For 11 crystals that contain molybdenum we calculated the density, mean nearest-neighbour distance, density of states near the Fermi level and degree of spin polarisation near the Fermi level with PBEsol in GPAW 26.7.0, and the results are gathered in the table below.

| crystal | structure | density (g/cm³) | mean nearest-neighbour distance (Å) | DOS within 0.2 eV of the Fermi level (states/eV per atom) | degree of spin polarisation (%) |
|---|---|---|---|---|---|
| CrAl8Mo | C2/m | 4.09 | 2.6431 | 0.413 | 4 |
| Ba2CuMoSe6 | I4/m | 5.94 | 2.6412 | 0.457 | 82 |
| Al4Mo | Immm | 3.85 | 2.5277 | 0.507 | 7 |
| RhMoS2O2 | Cmmm | 5.83 | 2.1216 | 0.533 | 21 |
| K2MoCl6 | Fm-3m | 2.83 | 2.6000 | 0.542 | 100 |
| FeMoB2 | Pmc2_1 | 7.89 | 1.9870 | 0.627 | 39 |
| FeMo7 | Im-3m | 10.18 | 2.6813 | 0.688 | 14 |
| VMoN2 | P4/mmm | 7.84 | 2.0997 | 0.821 | 9 |
| In2FeCu4Mo | R-3m | 9.26 | 2.6094 | 0.852 | 26 |
| CoNi2Mo | F-43m | 9.81 | 2.4646 | 1.140 | 15 |
| Mn2PtMo | F-43m | 12.15 | 2.6108 | 1.177 | 12 |

The highest degree of spin polarisation near the Fermi level in the table belongs to K2MoCl6 (100 %), and the lowest to CrAl8Mo (4 %). In this table the degree of spin polarisation near the Fermi level and the mean nearest-neighbour distance show no clear relation to each other.